## The elastic constant C13 and elastic constant C44 of crystals of three elements

Using SIESTA 5.4.2 and PBE+D3(BJ), we calculated the elastic constant C13 and elastic constant C44 for 10 crystals of three elements, and the table shows the results.

| crystal | C13 (GPa) | C44 (GPa) |
|---|---|---|
| Cs2CdCl4 (I4/mmm) | 14 | 4.05 |
| Mg2PCl (R3m) | 20 | 10.45 |
| Mg2AsCl (R3m) | 17 | 11.55 |
| Mg2BiCl (R3m) | 19 | 16.21 |
| Al2SbAs (P3m1) | 31 | 26.42 |
| Al2AsP (R3m) | 40 | 38.01 |
| MgSiN2 (R3m) | 56 | 45.96 |
| ZnGeN2 (R-3m) | 81 | 55.95 |
| MgSiN2 (P3m1) | 66 | 59.56 |
| SiSnC2 (P6_3mc) | 52 | 94.31 |

Of all the crystals here, ZnGeN2 has the highest elastic constant C13 (81 GPa) and Cs2CdCl4 the lowest (14 GPa). A higher elastic constant C44 mostly comes with a higher elastic constant C13. SiSnC2 and ZnGeN2 go against this trend. SiSnC2 has the higher elastic constant C44 (94.31 GPa against 55.95 GPa), yet its elastic constant C13 is lower, at 52 GPa against 81 GPa.